### Table of density and minimum direct gap for crystals that contain selenium

The density and minimum direct gap listed here for 7 crystals that contain selenium are calculated values (rev-vdW-DF2, VASP 6.6.1).

| crystal | density (g/cm³) | minimum direct gap (eV) |
|---|---|---|
| Al2SeS2 (P-3m1) | 2.925 | 0.35 |
| MoTeSe (Pm) | 7.279 | 0.84 |
| Sn3SeS2 (C2/m) | 5.513 | 0.20 |
| W2TeSeS2 (P3m1) | 8.737 | 1.32 |
| Sc2Ge2Se2S3 (P3m1) | 4.155 | 0.89 |
| HgWSeO6 (P-42_1m) | 7.462 | 2.30 |
| NbReW2Se8 (Pmm2) | 8.535 | 0.98 |

Sorting by density roughly sorts by minimum direct gap as well, with larger minimum direct gaps mostly among crystals of higher density. The tendency fails for MoTeSe compared with Sc2Ge2Se2S3. Its density is higher (7.279 g/cm³ against 4.155 g/cm³), but its minimum direct gap is smaller (0.84 eV against 0.89 eV).

Calculations of this kind do not show whether all of these crystals can be made. Some exist only on paper.